This table summarizes density and volume per atom of 9 crystals that contain tantalum, as computed at the SevenNet-l3i5 level with SevenNet. Unlike the other columns, the mean atomic mass comes from the formula alone.

```
crystal    structure  mean atomic mass (u)  density (g/cm³)  volume per atom (Å³)
Ta4N5           I4/m                  88.2           12.893                11.360
Ta5V2SiC6        R3m                  79.1           11.529                11.386
TaRuO4          Cmmm                  57.7            8.386                11.419
HfTaAl3C4      P-6m2                  54.3            7.812                11.535
HfTa2NbC4       C2/m                  85.2           12.197                11.595
TaC           P6_3mc                  96.5           11.396                14.058
Ca2TaBiO6       I4/m                  56.6            6.508                14.444
TaNb2P2C          Cm                  73.5            8.294                14.706
ScTaInC        P-3m1                  88.2            8.602                17.023
```

The data show a tendency for mean atomic mass to be higher where density is higher. For Ta5V2SiC6 and ScTaInC, the trend is reversed: 11.529 g/cm³ against 8.602 g/cm³ in density, but 79.1 u against 88.2 u in mean atomic mass, so the mean atomic mass of Ta5V2SiC6 is lower. Because density is mean atomic mass over volume per atom, the larger volume per atom of ScTaInC (17.023 Å³, against 11.386 Å³ for Ta5V2SiC6) makes it less dense than Ta5V2SiC6, even though its atoms are heavier. A further exception is HfTa2NbC4: its density of 12.197 g/cm³ is higher than the 11.396 g/cm³ of TaC, yet its mean atomic mass of 85.2 u is lower than that of TaC (96.5 u). Although its atoms are heavier, TaC is the less dense of the two. The reason is its larger volume per atom, 14.058 Å³ against 11.595 Å³ for HfTa2NbC4, since density equals mean atomic mass over volume per atom. Across the set, density spans 6.508 g/cm³ (Ca2TaBiO6) to 12.893 g/cm³ (Ta4N5). Despite similar densities, 11.529 g/cm³ for Ta5V2SiC6 and 11.396 g/cm³ for TaC, their mean atomic masses differ clearly: 79.1 u against 96.5 u.